Below are calculated band gap and electron affinity for 10 films that contain magnesium. Method: PBE0@PBE, program: GPAW 26.7.0. The crystal structures were relaxed with r2SCAN beforehand.

```
crystal           crystal structure    film  band gap (eV)  electron affinity (eV)
Mg3P2(111)                    Pn-3m  13.9 Å           2.71                   2.291
MgCdSeS(11-20)                 P3m1  12.5 Å           3.44                   3.425
MgO(110)                  rock salt  14.9 Å           4.50                   1.876
BaMgC2O6(11-20)                R-3m  10.1 Å           6.72                   1.609
MgZnSe2(11-20)                 P3m1   6.2 Å           4.18                   2.830
MgGeO2(001)                    Pnma  10.1 Å           3.29                   3.014
MgTe(110)                 rock salt   8.4 Å           2.27                   3.423
Mg3SnPb2Se6(010)               C2/m  12.4 Å           2.01                   2.965
MgBeSe2(11-20)                 P3m1   7.8 Å           4.70                   2.257
Mg3Se2S(11-20)                 P3m1   4.1 Å           4.50                   2.648
```

There is a rough inverse trend. A larger electron affinity usually comes with a smaller band gap. MgCdSeS(11-20) and Mg3SnPb2Se6(010) go against this. MgCdSeS(11-20) has the larger electron affinity of the two (3.425 eV against 2.965 eV), yet its band gap is larger: 3.44 eV against 2.01 eV. A further exception: MgZnSe2(11-20) has a larger electron affinity than Mg3P2(111) (2.830 eV and 2.291 eV), and still its band gap of 4.18 eV is larger than the 2.71 eV of Mg3P2(111). 3 of the crystals contain oxygen. Their electron affinity averages 2.166 eV, while the others come to 2.834 eV. Look at Mg3P2(111) and MgBeSe2(11-20): electron affinity of 2.291 eV and 2.257 eV, nearly equal, band gap of 2.71 eV and 4.70 eV, clearly not.